**Films with (110) faces: surface energy, mean nearest-neighbour distance and work function**

This table holds calculated values of the surface energy, mean nearest-neighbour distance and work function for 11 films with (110) faces. The calculations were done in VASP at the PBE level.

```
crystal       crystal structure    film  surface energy (J/m²)  mean nearest-neighbour distance (Å)  work function (eV)
SnS(110)              rock salt  10.1 Å                   0.38                               2.7776                 3.9
InNi2Sn(110)            Heusler   6.7 Å                   0.61                               2.6837                 4.4
Ga2AsP(110)                C2/m   7.6 Å                   0.75                               2.3787                 5.1
MnNiSb(110)        half-Heusler   6.3 Å                   1.19                               2.5065                 4.4
Li(110)                     bcc  14.6 Å                   0.49                               2.9156                 3.2
Al2Au(110)         antifluorite  10.7 Å                   1.13                               2.6109                 4.6
LaB6(110)                 Pm-3m  14.7 Å                   2.78                               1.8650                 4.9
GePb(110)           zinc blende  11.4 Å                   0.50                               2.7847                 4.3
InP(110)              rock salt   7.8 Å                   0.53                               2.6439                 4.9
AlCo(110)             CsCl type  16.2 Å                   2.12                               2.4425                 4.9
WMoSi4(110)                C2/m   8.9 Å                   2.16                               2.5558                 5.0
```

Li(110) has the largest mean nearest-neighbour distance of the table, 2.9156 Å. At the other end is LaB6(110), with 1.8650 Å. There is a general tendency for the mean nearest-neighbour distance to be smaller in crystals whose surface energy is higher. An exception appears with WMoSi4(110) and Ga2AsP(110). The mean nearest-neighbour distance of WMoSi4(110) is larger (2.5558 Å, against 2.3787 Å for Ga2AsP(110)), even though WMoSi4(110) has the higher surface energy (2.16 J/m², against 0.75 J/m²).